# Point defects in crystals that contain oxygen: gap between filled and empty levels and change in volume per atom

The table lists the gap between filled and empty levels and change in volume per atom of 10 point defects in crystals that contain oxygen. All values were calculated with r2SCAN+rVV10 in the unnamed plane-wave code.

```
crystal   crystal structure                      defect  gap between filled and empty levels (eV)  change in volume (%)
Ga4GeO8                C2/m  Se-doped, cell of 39 atoms                                     2.569                 2.000
InGaZnO4                R3m  Ag-doped, cell of 28 atoms                                     0.604                -0.155
Ta2O5                  Pmmn                    6.25% Cr                                     1.131                -1.014
Y2CN2O2            P6_3/mmc  Si-doped, cell of 42 atoms                                     2.372                 1.787
La2O3                 P-3m1  Pb-doped, cell of 45 atoms                                     0.499                -0.089
MoO3                   Pnma                    12.5% Au                                     0.726                -0.661
SrLu2O4                Cmcm  In-doped, cell of 28 atoms                                     0.413                 0.011
Sr3V2O8                R-3m  Ta-doped, cell of 26 atoms                                     4.127                 2.987
PbO2                   Pbcn  Al-doped, cell of 24 atoms                                     0.000                -4.098
HgO                  P3_221                    16.7% Co                                     0.096                -6.711
```

The table shows a trend. Where the change in volume per atom is larger, the gap between filled and empty levels is mostly larger. One exception is In-doped SrLu2O4. It has a larger change in volume per atom than Ta2O5 with 6.25% Cr (0.011 % against -1.014 %), but its gap between filled and empty levels is smaller (0.413 eV against 1.131 eV). The largest change in volume per atom belongs to Ta-doped Sr3V2O8 (2.987 %). The smallest change in volume per atom belongs to HgO with 16.7% Co (-6.711 %).